## Bulk modulus, longitudinal speed of sound, maximum zone-centre phonon frequency without LO shift and formation energy for a set of crystals of three elements

The bulk modulus, longitudinal speed of sound, maximum zone-centre phonon frequency without LO shift and formation energy given here for 17 crystals of three elements came from SevenNet-l3i5 calculations run in SevenNet 0.13.0.

| crystal | structure | bulk modulus (GPa) | longitudinal speed of sound (km/s) | max. phonon at Γ, no LO shift (cm⁻¹) | formation energy (eV/atom) |
|---|---|---|---|---|---|
| Cs2Pb3Bi | R-3m | 24 | 2.1 | 60 | -0.22 |
| GaInBi2 | P4_2/nmc | 28 | 2.0 | 114 | 0.05 |
| Pt3Te4Se2 | Cm | 21 | 2.0 | 169 | -0.41 |
| TiNbRu2 | P4/mmm | 236 | 5.6 | 240 | -0.49 |
| BaZn4Si3 | P4/mmm | 58 | 4.1 | 307 | -0.18 |
| Al3CuIr | P3m1 | 143 | 5.3 | 349 | -0.63 |
| CoIrMo | Imma | 262 | 5.4 | 369 | -0.07 |
| ZrHfN | Cmmm | 172 | 5.0 | 473 | -1.27 |
| Ti3NbN4 | P4/mmm | 296 | 8.6 | 556 | -1.55 |
| Ta2Al3Ir | P6_3/mmc | 184 | 4.8 | 596 | -0.61 |
| TiMoN | Imma | 228 | 6.9 | 604 | -0.91 |
| Ta3NbC4 | Cmmm | 316 | 6.5 | 638 | -0.60 |
| Mg2Hf3O8 | P6_3mc | 126 | 5.3 | 653 | -3.21 |
| GaBiO4 | P3_121 | 16 | 2.0 | 673 | -1.00 |
| TiSiC2 | P6_3mc | 165 | 8.3 | 790 | -0.13 |
| TiSiO4 | I4_1md | 232 | 9.7 | 841 | -2.74 |
| PbSO4 | Pmn2_1 | 29 | 3.1 | 1046 | -1.45 |

The highest bulk modulus in the table belonged to Ta3NbC4 (316 GPa), the lowest to GaBiO4 (16 GPa). Where the bulk modulus was higher, the longitudinal speed of sound was mostly higher too. An example that did not follow was CoIrMo against TiSiC2. The bulk modulus was 262 GPa for CoIrMo and 165 GPa for TiSiC2, yet the longitudinal speed of sound of CoIrMo (5.4 km/s) was lower than that of TiSiC2 (8.3 km/s). Averaged over the 3 crystals that contain niobium, the bulk modulus was 283 GPa. For the remaining crystals the mean was 121 GPa. The bulk modulus was about the same for TiNbRu2 (236 GPa) and TiSiO4 (232 GPa), while the longitudinal speed of sound was not: 5.6 km/s for TiNbRu2, 9.7 km/s for TiSiO4.